For each of 6 crystals of space group P-6m2, the table gives the formation energy, bulk modulus and lattice parameter a as calculated with r2SCAN in the unnamed plane-wave code.

\begin{tabular}{lrrr}
\hline
crystal & formation energy (eV/atom) & bulk modulus (GPa) & a (Å) \\
\hline
VMoN2 & -0.9049 & 360.71 & 2.808 \\
NbMoN2 & -0.8423 & 347.83 & 2.912 \\
TaMoN2 & -0.8205 & 358.24 & 2.907 \\
Al2AsP & -0.3654 & 102.58 & 3.660 \\
WMoN2 & -0.3048 & 376.22 & 2.859 \\
InAu2Sn & -0.2181 & 87.75 & 4.285 \\
\hline
\end{tabular}

Of the crystals in the table, WMoN2 has the highest bulk modulus, at 376.22 GPa, and InAu2Sn has the lowest bulk modulus, at 87.75 GPa. Where the lattice parameter a is larger, the bulk modulus is mostly lower. Against this trend, WMoN2 has a bulk modulus of 376.22 GPa, which is higher than the 360.71 GPa of VMoN2, although its lattice parameter a of 2.859 Å is larger than the 2.808 Å of VMoN2. Along VMoN2 360.71 GPa, NbMoN2 347.83 GPa, TaMoN2 358.24 GPa, where one element moves down its group, the bulk modulus follows no steady trend.